I calculated the volume per atom, density and longitudinal speed of sound of 8 crystals that contain tin with r2SCAN in the unnamed code and list the results in the table below. Unlike the other columns, the mean atomic mass requires no calculation and is derived from the formula alone.

| crystal | volume per atom (Å³) | density (g/cm³) | longitudinal speed of sound (km/s) | mean atomic mass (u) |
|---|---|---|---|---|
| IrSn (P6/mmm) | 19.799 | 13.038 | 4.7 | 155 |
| SnSb (rock salt) | 28.892 | 6.910 | 3.8 | 120 |
| SiSn4 (R-3m) | 32.051 | 5.211 | 4.1 | 101 |
| Si3Sn5 (P-43m) | 29.114 | 4.832 | 4.7 | 85 |
| SnS (rock salt) | 24.457 | 5.118 | 4.5 | 75 |
| ZnCdSn2O4 (P4/mmm) | 13.990 | 7.110 | 4.9 | 60 |
| V6SiSn (Pm-3) | 13.910 | 6.751 | 6.2 | 57 |
| Si9Ge2Sn (P31m) | 21.573 | 3.314 | 7.1 | 43 |

- Across the table, the mean atomic mass and the longitudinal speed of sound broadly move in opposite directions.
- An exception: IrSn has a higher mean atomic mass than SiSn4 (155 u against 101 u), yet its longitudinal speed of sound of 4.7 km/s is higher than the 4.1 km/s of SiSn4.
- In terms of longitudinal speed of sound, Si9Ge2Sn (7.1 km/s) and SnSb (3.8 km/s) mark the two ends of the set.
- The 4 crystals that contain silicon have a mean longitudinal speed of sound of 5.5 km/s, against 4.5 km/s for the rest.